Calculated density of states near the Fermi level and work function of films that contain titanium

Unnamed-code calculations at the r2SCAN+SOC level gave the density of states near the Fermi level and work function of 12 films that contain titanium shown in the table. The crystal structures had been relaxed with PBEsol before these calculations.

```
crystal         crystal structure                    film  DOS within 0.2 eV of the Fermi level (states/eV per atom)  work function (eV)
HfTiCN(11-20)                 R3m                   4.7 Å                                                      0.318                3.48
TiNbSi4(110)                 F222                   8.3 Å                                                      0.414                4.22
HfTi2N3(10-10)              P-3m1                   7.9 Å                                                      0.417                4.10
TiZnTe4(100)                 P2/m                  17.7 Å                                                      0.448                5.16
ZrTiSi2(010)               Pmn2_1                   6.7 Å                                                      0.458                2.58
Zr3Ti2C5(110)                   –  8 Å, Ti at the surface                                                      0.545                4.14
ZrTiN(100)                   Cmmm                   6.9 Å                                                      0.583                3.62
TiTaSi4(010)                 Amm2                   5.3 Å                                                      0.585                4.70
TiAlRu2(110)              Heusler                  12.8 Å                                                      0.668                4.61
Ti2CuAg(110)                 P4mm                   6.7 Å                                                      1.021                4.34
Ti6Al5Ga(001)                C2/m                   5.9 Å                                                      1.137                4.17
TiW(100)                     Cmmm                   6.3 Å                                                      1.511                3.82
```

TiZnTe4(100) has the largest work function (5.16 eV) and ZrTiSi2(010) the smallest (2.58 eV). Comparing the density of states near the Fermi level with the work function for these crystals gives no clear relation. For the 3 crystals that contain zirconium, the mean work function is 3.45 eV. The rest have a mean of 4.29 eV.